In a series of unnamed-code calculations with PBEsol, the mean nearest-neighbour distance and band gap were determined for 18 crystals that contain oxygen, and the table summarizes the outcome. The column giving the mean atomic mass is determined by the formula of each crystal rather than by the calculations.

| crystal | structure | mean nearest-neighbour distance (Å) | mean atomic mass (u) | band gap (eV) |
|---|---|---|---|---|
| Ti3O5 | Cmcm | 1.92 | 27.95 | 0.00 |
| Ba2InAsO6 | P4/mmm | 2.12 | 56.04 | 0.00 |
| SrGeO3 | cubic perovskite | 2.06 | 41.65 | 0.23 |
| Zn3CdS3O | Amm2 | 2.20 | 52.59 | 0.27 |
| Co2O3 | R-3c | 1.87 | 33.17 | 0.44 |
| MgZn3CdO5 | Cm | 1.99 | 41.28 | 0.66 |
| Na2Cu2WO6 | C2/m | 2.00 | 41.17 | 0.67 |
| KYPdO3 | Imm2 | 2.10 | 47.07 | 0.81 |
| KScTi2O6 | P4/mmm | 2.05 | 27.58 | 1.37 |
| V2O5 | P2_1/c | 1.68 | 25.98 | 1.53 |
| HfSn3O8 | P-42m | 2.03 | 55.22 | 1.75 |
| NbGaO4 | I-4m2 | 1.96 | 37.77 | 1.83 |
| ScGaIn2O6 | R3 | 2.02 | 44.03 | 2.41 |
| MgZrO3 | Imma | 2.04 | 32.71 | 3.16 |
| LuGaO3 | R-3c | 2.00 | 58.54 | 3.79 |
| Li4GeCO6 | C2 | 1.64 | 17.37 | 4.21 |
| Ba2TaInO6 | Fm-3m | 2.19 | 66.64 | 4.32 |
| LaYO2F2 | R3m | 2.33 | 49.63 | 4.47 |

As a rule, though not without exceptions, the crystals with a higher mean atomic mass are also those with a larger mean nearest-neighbour distance. An exception to the trend appears when MgZn3CdO5 is compared with KScTi2O6. The mean atomic mass of MgZn3CdO5, 41.28 u, is higher than that of KScTi2O6, 27.58 u, and still its mean nearest-neighbour distance is smaller, 1.99 Å against 2.05 Å. A second departure from this tendency appears for LuGaO3 and SrGeO3: although LuGaO3 has the higher mean atomic mass (58.54 u against 41.65 u), its mean nearest-neighbour distance of 2.00 Å is smaller than the 2.06 Å found for SrGeO3. The mean nearest-neighbour distance of LaYO2F2, 2.33 Å, is the largest in the set, whereas that of Li4GeCO6, 1.64 Å, is the smallest.